### Computed volume per atom and degree of spin polarisation near the Fermi level for crystals with the fluorite structure

The table lists volume per atom and degree of spin polarisation near the Fermi level for 10 crystals with the fluorite structure, all computed with r2SCAN in VASP.

```
crystal  volume per atom (Å³)  degree of spin polarisation (%)
ErH2                   11.443                               90
TbH2                   12.097                               49
CoNi2                  12.665                               85
CoCu2                  14.053                               22
SmH2                   14.183                               95
CrSi2                  15.434                                3
NiPt2                  15.620                               37
TiSi2                  17.351                               31
MnAl2                  17.596                               11
VCl2                   20.117                              100
```

The degree of spin polarisation near the Fermi level ranges from 3 % for CrSi2 to 100 % for VCl2. There is no clear relation between the degree of spin polarisation near the Fermi level and the volume per atom in this table. Averaged over the 3 crystals that contain hydrogen, the degree of spin polarisation near the Fermi level is 78 %, against 41 % for the rest.